The table collects calculated change in volume per atom and distance to the site's neighbours for 15 point defects in crystals that contain oxygen. The method was MACE-MPA-0+D3(BJ), and the program MACE 0.3.16.

| crystal | crystal structure | defect | change in volume (%) | mean distance to neighbours (Å) |
|---|---|---|---|---|
| BiVO4 | I4_1/a | 12.5% Cl | 11.320 | 2.39 |
| ZnGeO3 | Pnma | In-doped, cell of 40 atoms | 3.178 | 2.12 |
| Ba2SnO4 | I4/mmm | Bi-doped, cell of 35 atoms | 2.165 | 2.18 |
| Mg2Zn3O5 | R3m | 16.7% Ga | 0.970 | 2.02 |
| Ba4Zr3O10 | I4/mmm | Cs-doped, cell of 34 atoms | 0.943 | 3.00 |
| ZnO | wurtzite | Sb-doped, cell of 36 atoms | 2.788 | 2.19 |
| HfGeO4 | Pmn2_1 | Ta-doped, cell of 24 atoms | 0.017 | 2.00 |
| TiO2 | Imma | 2.78% N, +3% biaxial strain in the (100) plane | 0.223 | 1.91 |
| LiTaO3 | R3c | Zn-doped, cell of 40 atoms | 0.158 | 2.05 |
| MgGeO3 | Cm | 16.7% Ga | 1.225 | 2.05 |
| AlGa3O6 | R3 | 4.76% Ge | −0.069 | 1.94 |
| AlInCu2O4 | P-3m1 | Ge-doped, cell of 32 atoms | 1.032 | 2.00 |
| Li5NbO5 | C2/m | Pb-doped, cell of 33 atoms | 3.026 | 2.47 |
| HfSnO4 | Cmmm | W-doped, +1.6% biaxial strain in the (100) plane, cell of 24 atoms | 0.141 | 2.11 |
| SiGeSn2O8 | C2 | Al-doped, cell of 24 atoms | −3.001 | 1.77 |

On the whole, the change in volume per atom is larger where the distance to the site's neighbours is larger, though the tendency is not without exceptions. An exception is Cs-doped Ba4Zr3O10: its distance to the site's neighbours is larger than that of In-doped ZnGeO3 (3.00 Å against 2.12 Å), yet its change in volume per atom is smaller (0.943 % against 3.178 %). Of all the crystals listed, BiVO4 with 12.5% Cl has the largest change in volume per atom (11.320 %) and Al-doped SiGeSn2O8 the smallest (−3.001 %).